# Table of transverse speed of sound, formation energy and minimum optical phonon frequency for crystals of space group Cm that contain sulfur

UPET was used to calculate the transverse speed of sound, formation energy and minimum optical phonon frequency of 11 crystals of space group Cm that contain sulfur with PET-OMAD-S, and the results were entered in the table.

\begin{tabular}{lrrr}
\hline
crystal & transverse speed of sound (km/s) & formation energy (eV/atom) & min. optical phonon at Γ (cm⁻¹) \\
\hline
Au2HgSnSe3S & 1.179 & -0.10 & 28.0 \\
Hg4TeSe2S & 1.264 & -0.17 & 11.5 \\
Cu2HgSnTeSeS2 & 1.735 & -0.24 & 34.6 \\
Sn5Pb5Te4S6 & 1.574 & -0.41 & 18.8 \\
Cd5SeS4 & 1.777 & -0.62 & 38.3 \\
Zn2Cd3Se2S3 & 2.035 & -0.66 & 41.9 \\
Zn6Se5S & 2.360 & -0.70 & 54.3 \\
Ta2SbPS2 & 2.481 & -0.72 & 68.7 \\
Na2ZnSnSe3S & 1.609 & -0.72 & 65.9 \\
Mg4TeSe2S & 2.081 & -1.15 & 42.3 \\
Mg6Cd2SeS7 & 2.283 & -1.20 & 40.9 \\
\hline
\end{tabular}

The table showed a tendency for crystals of higher formation energy to have a lower minimum optical phonon frequency. Compared with Mg6Cd2SeS7, Zn6Se5S had a higher formation energy, -0.70 eV/atom against -1.20 eV/atom, but a higher minimum optical phonon frequency, 54.3 cm⁻¹ against 40.9 cm⁻¹, contrary to the tendency. No crystal in the table exceeded Ta2SbPS2 in minimum optical phonon frequency, which came to 68.7 cm⁻¹, and none fell below Hg4TeSe2S, at 11.5 cm⁻¹.